### Calculated volume per atom and density of crystals of space group Cmcm that contain oxygen

The following table holds results for 9 crystals of space group Cmcm that contain oxygen, namely their volume per atom and density. These were computed with SevenNet-l3i5 in SevenNet. Unlike the other columns, the mean atomic mass needs no calculation, since it is fixed by the formula alone.

| crystal | volume per atom (Å³) | density (g/cm³) | mean atomic mass (u) |
|---|---|---|---|
| SrBiClO2 | 21.0 | 5.76 | 73 |
| SrCuBiO3 | 16.2 | 6.99 | 68 |
| BaNiO2 | 16.0 | 5.92 | 57 |
| SrNiO2 | 14.0 | 5.29 | 45 |
| NaSbO3 | 11.9 | 5.37 | 39 |
| ZnSeO4 | 12.9 | 4.45 | 35 |
| MnSeO4 | 13.9 | 3.93 | 33 |
| MgV2O4 | 10.2 | 4.42 | 27 |
| CaTi2O5 | 15.3 | 2.92 | 27 |

As a general tendency, the mean atomic mass and the volume per atom rise together: crystals whose mean atomic mass is higher usually have a larger volume per atom. One exception is NaSbO3 compared with CaTi2O5: its mean atomic mass is higher, 39 u against 27 u, but its volume per atom of 11.9 Å³ is smaller than the 15.3 Å³ of CaTi2O5. If only the 3 crystals that contain strontium are considered, the mean volume per atom is 17.1 Å³. The remaining crystals give a mean of 13.4 Å³.